The table lists surface energy and density of states near the Fermi level for 12 films that contain germanium. All values were calculated with r2SCAN in the unnamed plane-wave code.

```
crystal,crystal structure,film,surface energy (J/m²),DOS within 0.2 eV of the Fermi level (states/eV per atom)
CoNiGe2(010),Pmn2_1,5.3 Å,2.29,0.908
Zr3Ti3SiGe2(10-10),P-62m,18.2 Å,2.25,0.732
V3GeN(110),Cmcm,5.7 Å,2.31,0.698
Ti2MoGe2(100),P4/mbm,13.2 Å,2.34,0.680
CaNiGe(100),P4/nmm,8.3 Å,0.95,0.668
Ti2Si3Ge(100),C2,8.5 Å,1.77,0.416
PdPtGe2(100),Pmn2_1,3.7 Å,0.89,0.366
Rh2SiGe(010),Pmc2_1,19.3 Å,2.26,0.311
Cu3Ge(10-11),P6_3/mmc,12.2 Å,1.33,0.297
GeSn3C2(11-20),P3m1,5.7 Å,0.56,0.296
Pt2SiGe(100),Pmma,7.5 Å,0.72,0.240
CaSiGe(11-20),R3m,11.8 Å,1.02,0.193
```

Ti2MoGe2(100) and GeSn3C2(11-20) mark the two ends of the surface energy range. The value is 2.34 J/m² for Ti2MoGe2(100) and 0.56 J/m² for GeSn3C2(11-20). The density of states near the Fermi level and the surface energy tend to increase together in this table. Compare CaNiGe(100) with Rh2SiGe(010). The density of states near the Fermi level is 0.668 states/eV per atom for CaNiGe(100) and 0.311 states/eV per atom for Rh2SiGe(010). The surface energy is 0.95 J/m² for CaNiGe(100) and 2.26 J/m² for Rh2SiGe(010), so CaNiGe(100) has the lower surface energy despite its higher density of states near the Fermi level. Averaged over the 3 crystals that contain titanium, the surface energy is 2.12 J/m². Over the remaining crystals it is 1.37 J/m². Compare Ti2MoGe2(100) (density of states near the Fermi level 0.680 states/eV per atom, surface energy 2.34 J/m²) with CaNiGe(100) (density of states near the Fermi level 0.668 states/eV per atom, surface energy 0.95 J/m²). The densities of states near the Fermi level are close, the surface energies clearly differ.